Here are 9 point defects in crystals that contain manganese with their gap between filled and empty levels and maximum atomic spin moment. The values come from r2SCAN calculations run in VASP.

<table>
<tr><th>crystal</th><th>crystal structure</th><th>defect</th><th>gap between filled and empty levels (eV)</th><th>max. spin moment of an atom (μB)</th></tr>
<tr><td>MnH4Cl2O2</td><td>C2/m</td><td>Br-doped, cell of 36 atoms</td><td>3.0</td><td>4.555</td></tr>
<tr><td>ZrMnO3</td><td>R3c</td><td>Mn vacancy, cell of 39 atoms</td><td>0.7</td><td>4.473</td></tr>
<tr><td>LiVMnO4</td><td>Cmcm</td><td>12.5% N</td><td>0.0</td><td>4.071</td></tr>
<tr><td>Rb2MnS2</td><td>Ibam</td><td>Mn vacancy, cell of 29 atoms</td><td>0.0</td><td>4.282</td></tr>
<tr><td>MnNiF6</td><td>R-3</td><td>Ti-doped, cell of 32 atoms</td><td>1.8</td><td>2.869</td></tr>
<tr><td>MnSbS2Br</td><td>C2/m</td><td>16.7% Cr</td><td>0.1</td><td>4.472</td></tr>
<tr><td>MnO</td><td>R-3m</td><td>Mn vacancy, cell of 27 atoms</td><td>0.0</td><td>4.452</td></tr>
<tr><td>MnCO3</td><td>R-3c</td><td>F interstitial, cell of 41 atoms</td><td>0.4</td><td>4.583</td></tr>
<tr><td>LiMnF3</td><td>R-3</td><td>Ni-doped, cell of 40 atoms</td><td>0.0</td><td>4.598</td></tr>
</table>

The maximum atomic spin moment hardly differs between Br-doped MnH4Cl2O2 (4.555 μB) and the F interstitial in MnCO3 (4.583 μB), yet the gap between filled and empty levels does: 3.0 eV against 0.4 eV. There is no clear trend linking gap between filled and empty levels to maximum atomic spin moment among these crystals.